# Effective electron mass and band gap of crystals of space group Cm

Here we consider 10 crystals of space group Cm and report their effective electron mass and band gap, which were calculated at the r2SCAN level with VASP. The crystal structures entering these calculations had been relaxed with PBEsol in a prior step. Note that the mean atomic mass is determined by the composition, not by the calculations.

| crystal | electron mass (mₑ) | mean atomic mass (u) | band gap (eV) |
|---|---|---|---|
| K3TaNb2O9 | 0.5 | 42 | 2.4 |
| SrTaPbBiO6 | 0.8 | 78 | 2.3 |
| Si3SnC4 | 0.4 | 31 | 2.3 |
| YScGaN3 | 0.3 | 41 | 2.2 |
| Zn5Se2S3 | 0.2 | 58 | 2.2 |
| AlGa2In2P5 | 0.3 | 55 | 1.8 |
| SiGe3Sn2N8 | 0.2 | 43 | 1.6 |
| K4AgAuP2 | 0.3 | 65 | 1.3 |
| Al2GaInSb4 | 0.1 | 91 | 0.8 |
| Ge3PbS4 | 0.2 | 69 | 0.7 |

At one end of the range stands SrTaPbBiO6, with an effective electron mass of 0.8 mₑ, and at the other Al2GaInSb4, with 0.1 mₑ. On the whole, the band gap is larger where the effective electron mass is larger, although the trend is not strict. Among the departures from this tendency is K4AgAuP2. Its effective electron mass of 0.3 mₑ exceeds the 0.2 mₑ of Zn5Se2S3, whereas its band gap (1.3 eV) is smaller than the 2.2 eV found for Zn5Se2S3.